**Calculated maximum atomic spin moments of crystals of three elements**

The maximum atomic spin moments given below for 13 crystals of three elements were obtained from HSE03 calculations performed with the unnamed plane-wave code. All calculations used structures that had been relaxed beforehand with PBEsol. We note that the mean atomic mass follows from the composition and was not computed.

| crystal | max. spin moment of an atom (μB) | mean atomic mass (u) |
|---|---|---|
| DyNiSb (half-Heusler) | 5.0 | 114 |
| TiAlO3 (R3c) | 0.7 | 25 |
| V3WO8 (Cmmm) | 1.4 | 39 |
| Cr3AgN (P-4m2) | 2.7 | 56 |
| CsCrF4 (P-62m) | 2.4 | 43 |
| VBO3 (R-3c) | 1.6 | 22 |
| Mg5Cu2O7 (C2/m) | 0.8 | 26 |
| La2Mn2O7 (Fd-3m) | 2.7 | 45 |
| VSbO4 (Cmmm) | 1.5 | 39 |
| CsVF4 (P-62m) | 1.5 | 43 |
| NbVO4 (P-4m2) | 1.5 | 35 |
| MgCrO2 (R-3m) | 1.7 | 27 |
| Mn2ZnS3 (Immm) | 4.4 | 45 |

As a rule, though not in every case, the mean atomic mass is higher for crystals whose maximum atomic spin moment is larger. VBO3 and V3WO8 provide a counterexample. The maximum atomic spin moment of VBO3 is larger (1.6 μB against 1.4 μB), but the mean atomic mass of VBO3 is lower (22 u against 39 u). The maximum atomic spin moment ranges from 0.7 μB for TiAlO3 to 5.0 μB for DyNiSb.